Ionisation energy, electron affinity and minimum direct gap of films that contain magnesium

For each of 7 films that contain magnesium, the workflow calculated the ionisation energy, electron affinity and minimum direct gap with PBEsol+D3, using SIESTA 5.4.2. The results are collected in the following table. Before these calculations, the crystal structures had been relaxed with a different method, PBE.

<table>
<tr><th>crystal</th><th>crystal structure</th><th>film</th><th>ionisation energy (eV)</th><th>electron affinity (eV)</th><th>minimum direct gap (eV)</th></tr>
<tr><td>Mg2SnO4(100)</td><td>Pbam</td><td>10.4 Å</td><td>6.5</td><td>4.811</td><td>1.8</td></tr>
<tr><td>MgZn3Se2S2(11-20)</td><td>P3m1</td><td>4.0 Å</td><td>6.1</td><td>2.866</td><td>3.3</td></tr>
<tr><td>MgCd2SeS2(11-20)</td><td>P3m1</td><td>8.4 Å</td><td>6.1</td><td>3.967</td><td>2.1</td></tr>
<tr><td>MgZn4SeS4(11-20)</td><td>R3m</td><td>5.9 Å</td><td>6.0</td><td>3.132</td><td>2.9</td></tr>
<tr><td>MgCd4Se5(11-20)</td><td>R3m</td><td>6.5 Å</td><td>5.7</td><td>3.908</td><td>1.8</td></tr>
<tr><td>MgZnO2(11-20)</td><td>P3m1</td><td>8.2 Å</td><td>5.5</td><td>3.396</td><td>2.1</td></tr>
<tr><td>Mg2ZnCdO4(11-20)</td><td>P3m1</td><td>8.4 Å</td><td>5.4</td><td>3.942</td><td>1.5</td></tr>
</table>

Among all entries, MgZn3Se2S2(11-20) shows the largest minimum direct gap and Mg2ZnCdO4(11-20) the smallest minimum direct gap, with values of 3.3 eV and 1.5 eV respectively. As a broad tendency, the crystals with a larger electron affinity are the ones with a smaller minimum direct gap, though not in every case. The tendency does not hold for MgCd2SeS2(11-20) and MgCd4Se5(11-20). Here the crystal with the larger electron affinity is MgCd2SeS2(11-20) (3.967 eV against 3.908 eV), but the minimum direct gap of MgCd2SeS2(11-20) (2.1 eV) is larger than that of MgCd4Se5(11-20) (1.8 eV). A mean minimum direct gap of 2.8 eV is found for the 3 crystals that contain sulfur, and one of 1.8 eV for the remaining crystals.